The table lists formation energy, density and mean nearest-neighbour distance for 9 crystals of space group P3m1, calculated with LDA in CP2K. Mean atomic mass: obtained from the formula, not computed.

| crystal | formation energy (eV/atom) | density (g/cm³) | mean nearest-neighbour distance (Å) | mean atomic mass (u) |
|---|---|---|---|---|
| Bi5SbTe6 | -0.1590 | 8.15 | 3.07 | 161 |
| In4Se3S | -0.5247 | 5.47 | 2.60 | 91 |
| Zn5CdS2O4 | -1.2022 | 5.43 | 2.03 | 47 |
| Al2InBSb4 | 0.1526 | 5.15 | 2.53 | 83 |
| MgZn3Te2Se2 | -0.5922 | 5.13 | 2.51 | 79 |
| Mg2ZnCdTe4 | -0.5870 | 4.83 | 2.71 | 92 |
| In2BP3 | 0.0954 | 4.56 | 2.24 | 56 |
| Mg2ZnCd3Se2S4 | -0.8793 | 4.27 | 2.46 | 61 |
| Al2InAsP2 | -0.4282 | 3.79 | 2.41 | 51 |

Of all entries, Bi5SbTe6 has the largest mean nearest-neighbour distance, 3.07 Å, and Zn5CdS2O4 the smallest mean nearest-neighbour distance, 2.03 Å. Where the mean nearest-neighbour distance is larger, the mean atomic mass is mostly higher as well. An exception is Al2InAsP2: its mean nearest-neighbour distance is larger than that of In2BP3 (2.41 Å against 2.24 Å), but its mean atomic mass is lower (51 u against 56 u).